### Ionisation energy and mean nearest-neighbour distance of sheets that contain selenium

The values in the table are computed ones: the ionisation energy and mean nearest-neighbour distance of 13 sheets that contain selenium, from PBE+D3(BJ) runs in CP2K 2026.2.

```
crystal	form	ionisation energy (eV)	mean nearest-neighbour distance (Å)
Sb2Te2Se	2 layers	4.8	3.00
Bi2TeSe2	single layer	5.9	2.96
Bi2Se3	single layer	6.1	2.91
Sb2TeSe2	single layer	5.7	2.89
Sb2Se3	3 layers	5.3	2.85
SnSe2	single layer	6.0	2.74
In8Te2Se5S	single layer	5.8	2.67
Sn3Se2S4	single layer	6.3	2.63
PbAsSe	single layer	5.7	2.58
SnAsSe	single layer	5.8	2.54
Al8Te2Se5S	single layer	5.6	2.46
Ga2SeS	2 layers	5.6	2.42
GeAsSe	single layer	5.6	2.41
```

Taken side by side, the ionisation energy and the mean nearest-neighbour distance of these crystals scatter without a clear pattern. The mean nearest-neighbour distance spans the range from 2.41 Å for GeAsSe to 3.00 Å for Sb2Te2Se.